### Calculated volume per atom, band gap and density of crystals that contain cadmium

This table gives the volume per atom, band gap and density for 11 crystals that contain cadmium. The values come from calculations with optB88-vdW, done in SIESTA 5.4.2.

```
crystal      structure  volume per atom (Å³)  band gap (eV)  density (g/cm³)
ZnCd2Cl6          C2/m                 23.13          3.601            4.011
CdZnS2             R3m                 23.22          1.299            4.326
MgCdTe2          I-42d                 35.24          1.467            4.617
Be2CdHgS4         P3m1                 19.86          0.722            4.801
CdSnTe2          P-6m2                 41.29          0.000            4.889
CdSnS2            P4mm                 24.99          0.000            4.905
ZnCdSe2          P-4m2                 26.92          0.701            5.178
Zn2Cd3HgTe6       P3m1                 34.21          0.267            5.802
TiCd2         P6_3/mmc                 19.94          0.000            7.571
ZrCd2         P6_3/mmc                 21.00          0.000            8.329
HfCd2         P6_3/mmc                 20.59          0.000           10.843
```

The 4 crystals that contain zinc have a mean band gap of 1.467 eV. For the others, the mean is 0.313 eV. As a tendency, the density is lower in crystals whose band gap is larger. This does not hold for every pair. Zn2Cd3HgTe6 does not fit the pattern when set beside CdSnTe2. Its band gap is larger (0.267 eV against 0.000 eV). Its density is higher (5.802 g/cm³ against 4.889 g/cm³).